## Distance to the site's neighbours and change in volume per atom in a set of point defects in crystals that contain tantalum

Here are 17 point defects in crystals that contain tantalum. For each one the table gives the distance to the site's neighbours and change in volume per atom. These are calculated values, from r2SCAN runs in VASP 6.6.1.

```
crystal	crystal structure	defect	mean distance to neighbours (Å)	change in volume (%)
TaNb5N6	P-6m2	6.67% Ti	2.22	-0.57
Ta3NbN4O4	Cm	25% C	2.01	2.40
Ta2Nb3N5	C2	20% As	2.44	13.11
TaWAs2	Pmm2	12.5% Nb	2.60	0.03
TaNbN	Cm	16.7% S	2.34	4.97
Ta3VW2N6	Pmm2	16.7% O	2.27	0.91
Li3TaO4	I-43m	Mg-doped, cell of 32 atoms	2.09	0.66
TaNb3CN3	P4mm	W-doped, cell of 32 atoms	2.20	-0.15
TaSi2	P6_222	Sb-doped, cell of 27 atoms	2.92	2.41
TaPt3	Pmmn	16.7% Zn	2.79	-0.89
Ta3NbO10	Cm	10% N	1.95	1.24
Ta2NbIr	Heusler	25% Pd	2.81	0.51
TaW3Mo2	Cm	16.7% Zr	2.80	0.40
Ta4NbN5	Amm2	20% O	2.27	0.90
HfTaC2	P4/mmm	F-doped, cell of 32 atoms	2.47	1.29
TaNbCN	P3m1	25% F	2.34	1.70
TaWN2	P-6m2	5.56% O	2.30	0.84
```

Sorting by change in volume per atom does not sort by distance to the site's neighbours. In this set they seem unrelated. Ta3NbN4O4 with 25% C and Sb-doped TaSi2 have almost the same change in volume per atom: 2.40 % and 2.41 %. Their distance to the site's neighbours differs clearly, 2.01 Å against 2.92 Å.